Below are the mean nearest-neighbour distance and electron affinity of 9 films that contain bromine. They were calculated, not measured. The method was r2SCAN, and the program was GPAW 26.7.0.

\begin{tabular}{lrrrr}
\hline
crystal & crystal structure & film & mean nearest-neighbour distance (Å) & electron affinity (eV) \\
\hline
Cs2IBr(110) & P4/mmm & 12.4 Å & 3.758 & 1.0 \\
RbBr(110) & rock salt & 12.4 Å & 3.399 & 1.3 \\
NaBr(110) & rock salt & 10.5 Å & 2.908 & 1.8 \\
LiBr(001) & rock salt & 8.3 Å & 2.683 & 1.2 \\
CsGeBr2Cl(010) & Cm & 8.0 Å & 2.671 & 2.7 \\
Ca3Br2F4(111) & – & 9 Å, Br at the surface & 2.465 & 3.1 \\
Ge4Br(0001) & – & 13 Å, H-capped, Br at the surface & 2.407 & 5.6 \\
CuBr(110) & zinc blende & 6.1 Å & 2.381 & 4.0 \\
Si2Ge2Br(0001) & – & 13 Å, H-capped, Br at the surface & 2.353 & 5.0 \\
\hline
\end{tabular}

The largest electron affinity in the table belongs to Ge4Br(0001), with 5.6 eV. The smallest belongs to Cs2IBr(110), with 1.0 eV. In most pairs of crystals, the one with the larger electron affinity has the smaller mean nearest-neighbour distance. RbBr(110) does not fit this pattern when set beside LiBr(001). Its electron affinity is larger, 1.3 eV against 1.2 eV. Its mean nearest-neighbour distance is larger, 3.399 Å against 2.683 Å. The 3 crystals that contain germanium have a mean electron affinity of 4.4 eV. The others have a mean of 2.1 eV.